**Young's modulus and electron mean free path at 300 K of crystals that contain titanium**

The Young's modulus and electron mean free path at 300 K of 16 crystals that contain titanium in this table come from PBEsol calculations in the unnamed code.

```json
[
  {"crystal": "TiTaIrMo", "structure": "F-43m", "Young's modulus (GPa)": 317, "electron mean free path at 300 K (nm)": 22},
  {"crystal": "TiAlW2", "structure": "P4/mmm", "Young's modulus (GPa)": 224, "electron mean free path at 300 K (nm)": 6},
  {"crystal": "HfTiSi2Ge2", "structure": "F222", "Young's modulus (GPa)": 244, "electron mean free path at 300 K (nm)": 10},
  {"crystal": "Ti2RuMoN2", "structure": "Imm2", "Young's modulus (GPa)": 326, "electron mean free path at 300 K (nm)": 6},
  {"crystal": "TiTaV2Ge2", "structure": "P4mm", "Young's modulus (GPa)": 132, "electron mean free path at 300 K (nm)": 7},
  {"crystal": "TiAl2Cu", "structure": "P-6m2", "Young's modulus (GPa)": 183, "electron mean free path at 300 K (nm)": 9},
  {"crystal": "TiCu2Ag", "structure": "I-4m2", "Young's modulus (GPa)": 120, "electron mean free path at 300 K (nm)": 4},
  {"crystal": "Ti3AlRu2", "structure": "P4/mmm", "Young's modulus (GPa)": 209, "electron mean free path at 300 K (nm)": 5},
  {"crystal": "TiMoN2", "structure": "P6_3/mmc", "Young's modulus (GPa)": 547, "electron mean free path at 300 K (nm)": 2},
  {"crystal": "MgZr2Ti", "structure": "P4/mmm", "Young's modulus (GPa)": 96, "electron mean free path at 300 K (nm)": 4},
  {"crystal": "Ti2N", "structure": "P-31m", "Young's modulus (GPa)": 272, "electron mean free path at 300 K (nm)": 2},
  {"crystal": "TiIrWMo", "structure": "F-43m", "Young's modulus (GPa)": 319, "electron mean free path at 300 K (nm)": 3},
  {"crystal": "TiTaW2", "structure": "P4mm", "Young's modulus (GPa)": 201, "electron mean free path at 300 K (nm)": 4},
  {"crystal": "ZrTiSi", "structure": "P-62m", "Young's modulus (GPa)": 221, "electron mean free path at 300 K (nm)": 7},
  {"crystal": "HfTi3C4", "structure": "P4/mmm", "Young's modulus (GPa)": 452, "electron mean free path at 300 K (nm)": 17},
  {"crystal": "TiCuAgRu", "structure": "I-4m2", "Young's modulus (GPa)": 162, "electron mean free path at 300 K (nm)": 11}
]
```

The Young's modulus barely separates TiTaIrMo from TiIrWMo (317 GPa, 319 GPa). The electron mean free path at 300 K does: 22 nm for TiTaIrMo, 3 nm for TiIrWMo. In this table the Young's modulus and the electron mean free path at 300 K show no clear relation. Mean electron mean free path at 300 K: 3 nm for the 3 crystals that contain nitrogen, 8 nm for the rest.